### Calculated surface energy and density of states near the Fermi level of films with (001) faces that contain molybdenum

Calculations with PBEsol, carried out in VASP, provided the surface energy and density of states near the Fermi level of the 11 films with (001) faces that contain molybdenum given in the table.

| crystal | crystal structure | film | surface energy (J/m²) | DOS within 0.2 eV of the Fermi level (states/eV per atom) |
|---|---|---|---|---|
| Ta2MoSi6(001) | C222 | 13.1 Å | 2.510 | 0.60 |
| WMoSi4(001) | I4_1/amd | 7.8 Å | 2.658 | 0.50 |
| W3Mo2Si10(001) | C2/m | 14.8 Å | 2.446 | 0.38 |
| Ta6Mo(001) | C2/m | 7.2 Å | 3.061 | 1.06 |
| WMoC(001) | P2_1/c | 6.0 Å | 3.509 | 0.72 |
| W2Mo(001) | Fmmm | 6.7 Å | 3.605 | 0.90 |
| Fe2MoB4(001) | Immm | 6.2 Å | 2.770 | 0.58 |
| MoGe2(001) | Pnma | 17.1 Å | 2.429 | 0.31 |
| Ta2Mo5(001) | I4/mmm | 11.1 Å | 4.067 | 1.38 |
| W2Mo5(001) | C2/m | 15.5 Å | 3.663 | 0.73 |
| TiMoSi4(001) | P2/c | 8.9 Å | 2.086 | 0.58 |

In general, a higher surface energy is accompanied by a higher density of states near the Fermi level. One deviation from the trend is found when W3Mo2Si10(001) is compared with TiMoSi4(001): with a higher surface energy (2.446 J/m² against 2.086 J/m²), W3Mo2Si10(001) nevertheless has a density of states near the Fermi level that is lower (0.38 states/eV per atom against 0.58 states/eV per atom). W2Mo5(001) and Ta6Mo(001) constitute a further exception. The surface energy of W2Mo5(001) (3.663 J/m²) is higher than that of Ta6Mo(001) (3.061 J/m²), but its density of states near the Fermi level (0.73 states/eV per atom) is lower than that of Ta6Mo(001) (1.06 states/eV per atom). A mean surface energy of 2.425 J/m² is obtained for the 4 crystals that contain silicon, compared with 3.301 J/m² for the rest. Of the crystals listed, Ta2Mo5(001) has the highest surface energy (4.067 J/m²) and TiMoSi4(001) the lowest surface energy (2.086 J/m²).